**Crystals that contain palladium: mean nearest-neighbour distance and density**

This exercise uses 12 crystals that contain palladium. Their mean nearest-neighbour distance and density come from calculations with rev-vdW-DF2 in VASP 6.6.1. Unlike the other values, the mean atomic mass follows directly from the formula.

\begin{tabular}{lrrr}
\hline
crystal & mean atomic mass (u) & mean nearest-neighbour distance (Å) & density (g/cm³) \\
\hline
Mg4Pd (Ccce) & 41 & 2.65 & 3.066 \\
PdSeO3 (P2\_1/m) & 47 & 1.81 & 5.140 \\
PdAs2S6 (C2/m) & 50 & 2.29 & 4.182 \\
FePdAsCl (Pmm2) & 68 & 2.48 & 5.710 \\
PdReS4 (P2/m) & 70 & 2.38 & 6.593 \\
PdBrCl (P3m1) & 74 & 2.57 & 5.512 \\
PdSe2 (Pa-3) & 88 & 2.51 & 7.274 \\
PdBr2 (R-3m) & 89 & 2.65 & 6.201 \\
PdBr2 (C2/c) & 89 & 2.46 & 5.450 \\
PdPtTeSe3 (Pc) & 111 & 2.49 & 8.124 \\
PdPtTeSe3 (P2\_1) & 111 & 2.49 & 8.087 \\
InAu2Pd (Pmmm) & 154 & 2.90 & 14.555 \\
\hline
\end{tabular}

Crystals with a higher mean atomic mass mostly have a higher density as well. Compare PdBr2 (C2/c) and PdReS4. The mean atomic mass is higher for PdBr2 (C2/c), 89 u against 70 u. Still, the density of PdBr2 (C2/c) is lower, 5.450 g/cm³ against 6.593 g/cm³. Why is PdBr2 (C2/c) less dense than PdReS4, although its atoms are heavier? Its atoms take up more room: 27.0 Å³ per atom against 17.7 Å³. Density is the mean atomic mass divided by the volume per atom, so this explains the result. Of all the crystals, InAu2Pd has the highest density. It is 14.555 g/cm³. At the other end stands Mg4Pd, with 3.066 g/cm³.